# Computed change in volume per atom and maximum atomic spin moment of point defects in crystals that contain silicon

This memo covers 7 point defects in crystals that contain silicon. For each one the table gives change in volume per atom and maximum atomic spin moment, as calculated with r2SCAN in the unnamed plane-wave code.

```
crystal    crystal structure                      defect  change in volume (%)  max. spin moment of an atom (μB)
Mg2SiO4                P-3m1  Sb-doped, cell of 42 atoms                   3.1                              0.25
K2CdSiSe4                I-4  Bi-doped, cell of 32 atoms                   2.5                              0.29
Si2N2O                Cmc2_1                    8.33% Sb                   2.1                              0.30
Si3N4                   P31c  Au-doped, cell of 28 atoms                   3.3                              0.38
HfSiN2O                 P2_1  Ga-doped, cell of 30 atoms                   2.4                              0.43
SiC                      R3m                    3.12% Li                   0.8                              0.43
ZnAg2SiO4                 Pc  Cu-doped, cell of 32 atoms                  -0.3                              0.65
```

The largest change in volume per atom in the table belongs to Au-doped Si3N4, at 3.3 %, and the smallest to Cu-doped ZnAg2SiO4, at -0.3 %. In most cases a larger change in volume per atom goes along with a smaller maximum atomic spin moment. Au-doped Si3N4 and Bi-doped K2CdSiSe4 are a case where it does not hold. Au-doped Si3N4 has 3.3 % for change in volume per atom and Bi-doped K2CdSiSe4 has 2.5 %, yet the maximum atomic spin moment of Au-doped Si3N4 is larger, at 0.38 μB against 0.29 μB.